## Films with (010) faces: density of states near the Fermi level and work function

For 9 films with (010) faces, density of states near the Fermi level and work function were calculated with PBEsol, using CP2K. The crystal structures were relaxed beforehand with r2SCAN.

| crystal | crystal structure | film | DOS within 0.2 eV of the Fermi level (states/eV per atom) | work function (eV) |
|---|---|---|---|---|
| NiPdSi2(010) | Pmmn | 6.6 Å | 0.30 | 4.84 |
| NiPdGe2(010) | Pmc2_1 | 12.0 Å | 0.49 | 4.31 |
| WMo2(010) | Fmmm | 6.7 Å | 0.92 | 5.08 |
| TiTaAl3Co(010) | Amm2 | 3.7 Å | 0.93 | 3.72 |
| TiMo3N2(010) | Imm2 | 8.4 Å | 0.61 | 3.69 |
| Pd5PtSi3(010) | Amm2 | 5.6 Å | 0.30 | 4.76 |
| Ta2MoCN2(010) | Amm2 | 4.5 Å | 0.92 | 4.46 |
| Ta2WMo2(010) | Fmmm | 9.1 Å | 0.73 | 4.92 |
| HfTa2NbC4(010) | C2/m | 4.8 Å | 0.54 | 4.16 |

In this table the work function and the density of states near the Fermi level show no clear relation. TiTaAl3Co(010) and TiMo3N2(010) match in work function (3.72 eV against 3.69 eV) but not in density of states near the Fermi level (0.93 states/eV per atom against 0.61 states/eV per atom).